## Distance to the site's neighbours and maximum gap near the Fermi level calculated for zinc-doped crystals

The distance to the site's neighbours and maximum gap near the Fermi level of 11 zinc-doped crystals, calculated at the PBEsol level with VASP 6.6.1, are listed in the table.

```
crystal      crystal structure                      defect  mean distance to neighbours (Å)  max. gap near the Fermi level (eV)
BN                    wurtzite  Zn-doped, cell of 48 atoms                            1.833                                 4.9
GaAl3N4                     Pm  Zn-doped, cell of 32 atoms                            2.007                                 3.2
LiGaO2                  Pna2_1  Zn-doped, cell of 32 atoms                            1.999                                 2.8
AlInB4N6                    Cm  Zn-doped, cell of 36 atoms                            1.945                                 2.8
AlAgS2                    P3m1  Zn-doped, cell of 36 atoms                            2.402                                 1.7
Ba2TaAlO6               P4/mmm  Zn-doped, cell of 40 atoms                            2.163                                 0.9
Al3Ga2InAs6                 Pm  Zn-doped, cell of 24 atoms                            2.448                                 0.8
Ga3AlAs4                  Pmm2  Zn-doped, cell of 32 atoms                            2.425                                 0.7
Sc3InN4                   R-3m  Zn-doped, cell of 32 atoms                            2.287                                 0.7
Al4Sb3As                  Amm2  Zn-doped, cell of 32 atoms                            2.583                                 0.3
Cd2TeSe                    R3m  Zn-doped, cell of 28 atoms                            2.573                                 0.2
```

- As a general tendency, crystals whose distance to the site's neighbours is larger have a smaller maximum gap near the Fermi level.
- One counterexample is found in Zn-doped GaAl3N4, whose distance to the site's neighbours is larger than that of Zn-doped AlInB4N6 (2.007 Å against 1.945 Å) while its maximum gap near the Fermi level is larger (3.2 eV against 2.8 eV).
- For the 4 crystals that contain nitrogen, the maximum gap near the Fermi level averages 2.9 eV, against 1.1 eV for all other entries.
- The upper end of the maximum gap near the Fermi level range is occupied by Zn-doped BN (4.9 eV) and the lower end by Zn-doped Cd2TeSe (0.2 eV).